**Results on electron–phonon coupling constant and density for crystals that contain hafnium**

For 14 crystals that contain hafnium, the electron–phonon coupling constant and density have been calculated with r2SCAN, using the unnamed plane-wave code. The results are collected in the table below.

| crystal | electron–phonon coupling λ | density (g/cm³) |
|---|---|---|
| HfOs (CsCl type) | 0.071 | 17.9 |
| Hf2TiC3 (I4/mmm) | 0.250 | 10.4 |
| HfTiWSi6 (P2) | 0.255 | 7.4 |
| HfTaAl4 (F-43m) | 0.303 | 7.9 |
| Hf2Al3Ni (R-3m) | 0.341 | 8.5 |
| HfTaSi (Ima2) | 0.372 | 12.5 |
| HfRh3 (Cu3Au type) | 0.373 | 13.5 |
| HfMoSi4 (P4/mmm) | 0.404 | 7.3 |
| Hf2AlSi2 (Immm) | 0.408 | 8.8 |
| HfB (rock salt) | 0.473 | 11.2 |
| Hf3CN2 (Immm) | 0.542 | 13.4 |
| HfTi2MoN4 (Pmm2) | 0.606 | 8.7 |
| HfMoCO (P3m1) | 1.092 | 11.0 |
| Zr3Hf (Cu3Au type) | 1.190 | 8.1 |

Within this set of crystals, the electron–phonon coupling constant gives no reliable indication of the density.

The present calculations do not address whether all of these crystals can be made. Certain of them exist only on paper.